**Films with (100) faces that contain oxygen: calculated band gap, surface energy and net spin moment per atom**

What follows is a table of 6 films with (100) faces that contain oxygen with their band gap, surface energy and net spin moment per atom, each value calculated with PBE in VASP 6.6.1.

\begin{tabular}{lrrrrr}
\hline
crystal & crystal structure & film & band gap (eV) & surface energy (J/m²) & net moment per atom (μB) \\
\hline
VTeO(100) & Cmmm & 12.8 Å & 0.000 & 0.19 & 0.387 \\
VMnO4(100) & Cmmm & 9.5 Å & 0.000 & 0.63 & 0.665 \\
VO2(100) & C2/m & 11.5 Å & 0.000 & 0.73 & 0.333 \\
CrO2(100) & P4\_2/mnm & 4.4 Å & 0.000 & 0.86 & 0.667 \\
TiVO4(100) & Pmn2\_1 & 8.7 Å & 0.000 & 0.97 & 0.167 \\
YTiO3(100) & Pnma & 5.7 Å & 0.257 & 1.10 & 0.200 \\
\hline
\end{tabular}

The band gap and the surface energy broadly go together here, so that a larger band gap usually comes with a higher surface energy.